Let us work through a set of 12 crystals with the half-Heusler structure. Their maximum zone-centre phonon frequency without LO shift, lattice parameter a and longitudinal speed of sound were calculated with MACE 0.3.16 at the MACE-MPA-0 level and are listed below.

| crystal | max. phonon at Γ, no LO shift (cm⁻¹) | a (Å) | longitudinal speed of sound (km/s) |
|---|---|---|---|
| LuAuSn | 141 | 6.6401 | 3.66 |
| ScPtSb | 198 | 6.3761 | 4.41 |
| ScPdSb | 200 | 6.3680 | 4.51 |
| LiTbSi | 398 | 6.2609 | 4.81 |
| ZrPtGe | 205 | 6.1953 | 4.88 |
| ScNiSb | 234 | 6.1095 | 5.63 |
| PdGeAs | 128 | 6.0974 | 3.64 |
| NbRuSi | 271 | 5.9705 | 7.17 |
| TiIrAs | 227 | 5.9643 | 5.06 |
| ZrCoP | 272 | 5.6904 | 6.47 |
| ScNiP | 291 | 5.6488 | 6.79 |
| CoMoSi | 287 | 5.5601 | 7.15 |

Comparing the columns, crystals with a higher maximum zone-centre phonon frequency without LO shift mostly have a higher longitudinal speed of sound as well. Compare LiTbSi and NbRuSi. LiTbSi has the higher maximum zone-centre phonon frequency without LO shift, 398 cm⁻¹ against 271 cm⁻¹. But its longitudinal speed of sound, 4.81 km/s, is lower than the 7.17 km/s of NbRuSi.